### Elastic constant C11 and shear modulus of crystals that contain copper

This table gives elastic constant C11 and shear modulus for 11 crystals that contain copper, all values calculated with PET-OMat-S in UPET.

```
crystal        structure  C11 (GPa)  shear modulus (GPa)
Cu2C        antifluorite      340.7                76.23
TaAlCu2           P4/mmm      204.1                64.43
Ni2Cu5              R-3m      275.4                64.38
Al2Co2Cu3            R3m      202.4                49.88
Al4CuRh           P4/mmm      182.5                44.82
Ti2CoCuSn2          P3m1      191.8                43.02
AlGaCu              R-3m      131.7                28.19
CrCuTe2            P-3m1      102.7                15.56
InCu9Sn2           P-6m2       86.8                14.51
MnGaCu2Te4           I-4       58.2                13.38
CuHgTeS              R3m       60.6                12.22
```

A higher shear modulus tends to go with a higher elastic constant C11. Although the shear modulus of TaAlCu2 is higher than that of Ni2Cu5 (64.43 GPa against 64.38 GPa), its elastic constant C11 is lower (204.1 GPa against 275.4 GPa).